### Crystals of space group Imma that contain oxygen: band gap, lattice parameter a, density and formation energy

Table lists 15 crystals of space group Imma that contain oxygen with band gap, lattice parameter a, density and formation energy, calculated with r2SCAN in VASP.

```
crystal    band gap (eV)  a (Å)  density (g/cm³)  formation energy (eV/atom)
WMoS3O             0.000   6.26              6.6                     −0.7475
SnSO               1.302   6.69              5.0                     −1.0420
Mg3SiO             0.000   5.90              2.7                     −1.1375
LiBiTeO6           0.747   7.28              5.3                     −1.1429
InCuSnO4           0.000   6.08              6.7                     −1.3740
ZnCdSiO4           2.263   5.92              5.9                     −2.0341
LiTaTeO6           3.020   7.20              5.1                     −2.0494
SrRuO3             0.000   5.53              6.4                     −2.0864
AlBiO3             1.944   5.33              8.8                     −2.2915
MgAlInO4           3.382   5.92              4.9                     −2.6689
BaTi2SnO7          1.697   6.92              5.6                     −2.8074
ScZnAlO4           3.993   5.85              4.5                     −3.0280
SrTiO3             2.300   5.53              5.1                     −3.4976
La2HfTiO7          3.551   7.48              6.9                     −3.7957
LaYZr2O7           3.930   7.53              5.7                     −3.8517
```

Crystals with a larger band gap mostly have a lower formation energy. Counterexample: band gap of LiTaTeO6 is larger than that of BaTi2SnO7 (3.020 eV, 1.697 eV), yet the formation energy of LiTaTeO6 is higher (−2.0494 eV/atom, −2.8074 eV/atom). The highest formation energy belongs to WMoS3O (−0.7475 eV/atom) and the lowest to LaYZr2O7 (−3.8517 eV/atom).